## Crystals of the NiAs type: calculated lattice parameter c and volume per atom

The lattice parameter c and volume per atom of 13 crystals of the NiAs type are tabulated below. I obtained them from calculations with PET-OMAD-S, carried out in UPET.

| crystal | c (Å) | volume per atom (Å³) |
|---|---|---|
| CuPt | 4.665 | 14.808 |
| GaSe | 6.632 | 20.553 |
| ScSe | 6.586 | 19.912 |
| TlSe | 7.261 | 26.544 |
| CuSn | 4.978 | 18.246 |
| SiPb | 7.215 | 24.712 |
| VP | 6.264 | 12.865 |
| ScN | 5.459 | 11.511 |
| MgSe | 6.410 | 20.314 |
| AgSn | 5.515 | 22.484 |
| BaGe | 9.636 | 34.793 |
| NbCu | 4.798 | 16.070 |
| BaO | 6.565 | 20.148 |

No crystal in the table exceeds BaGe in volume per atom (34.793 Å³), and none falls below ScN (11.511 Å³). In general, a larger volume per atom goes with a larger lattice parameter c in this set, with some exceptions.

Not every crystal fits. Compared with ScSe, AgSn has a larger volume per atom (22.484 Å³ versus 19.912 Å³) but a smaller lattice parameter c (5.515 Å versus 6.586 Å). CuSn and VP do not follow the tendency either. With 18.246 Å³ against 12.865 Å³, CuSn has the larger volume per atom, but its lattice parameter c is smaller, at 4.978 Å compared with 6.264 Å for VP.